Computed effective electron mass, effective hole mass and band gap of crystals of four elements

Here we list effective electron mass, effective hole mass and band gap for 8 crystals of four elements. The calculations used LAK and were run in VASP.

| crystal | electron mass (mₑ) | hole mass (mₑ) | band gap (eV) |
|---|---|---|---|
| Sr2CdSi2O7 (P-42_1m) | 0.462 | 2.60 | 3.95 |
| KYTi2O6 (Amm2) | 1.061 | 1.34 | 2.55 |
| CaHfAl2O6 (P4/mmm) | 0.626 | 0.85 | 2.70 |
| Li2Al3AgTe6 (P31m) | 0.333 | 0.40 | 0.87 |
| Zn2Hg2SeS3 (P3m1) | 0.105 | 0.30 | 0.75 |
| Al3InSbAs3 (Ima2) | 0.122 | 0.25 | 1.21 |
| CaMg2BiP (P3m1) | 0.388 | 0.23 | 0.95 |
| CsRbSn2Br6 (P4/mmm) | 0.180 | 0.10 | 1.04 |

The band gap is largest for Sr2CdSi2O7 and smallest for Zn2Hg2SeS3. The values are 3.95 eV and 0.75 eV. As a rule of thumb, a larger band gap comes with a larger effective electron mass in this table. Some crystals do not follow it.

Sr2CdSi2O7 is an exception. Its band gap is larger than that of KYTi2O6 (3.95 eV against 2.55 eV). Yet its effective electron mass is smaller: 0.462 mₑ against 1.061 mₑ. Mean band gap: 3.07 eV for the 3 crystals that contain oxygen, 0.96 eV for the others.